Table of density and mean nearest-neighbour distance for crystals of space group R-3m that contain mercury

Calculations with SevenNet-0 in SevenNet 0.13.0 gave the density and mean nearest-neighbour distance of 11 crystals of space group R-3m that contain mercury shown in the table. Mean atomic mass is derived from the formula, not from the calculations.

| crystal | density (g/cm³) | mean atomic mass (u) | mean nearest-neighbour distance (Å) |
|---|---|---|---|
| Ba4CdHgSn2 | 5.9 | 137.47 | 3.65 |
| InHg | 9.6 | 157.70 | 3.20 |
| Ca2Hg3Ge | 8.2 | 125.76 | 3.16 |
| CdHg | 10.4 | 156.50 | 3.06 |
| Hg2SeS | 9.1 | 128.05 | 2.84 |
| HgSbS2 | 6.9 | 96.62 | 2.82 |
| ZnHgS2 | 7.1 | 82.52 | 2.64 |
| MgHgS2 | 4.8 | 72.25 | 2.41 |
| ScHgF4 | 6.0 | 53.59 | 2.20 |
| MgHgO2 | 7.7 | 64.22 | 2.05 |
| Ba2Al2HgO6 | 5.4 | 56.84 | 1.96 |

Mean atomic mass and mean nearest-neighbour distance tend to rise together across the table. InHg and Ba4CdHgSn2 do not follow this tendency. The mean atomic mass of InHg is higher (157.70 u vs. 137.47 u), yet its mean nearest-neighbour distance is smaller than that of Ba4CdHgSn2 (3.20 Å vs. 3.65 Å). Among the crystals listed, mean nearest-neighbour distance is largest for Ba4CdHgSn2 and smallest for Ba2Al2HgO6, with 3.65 Å and 1.96 Å respectively.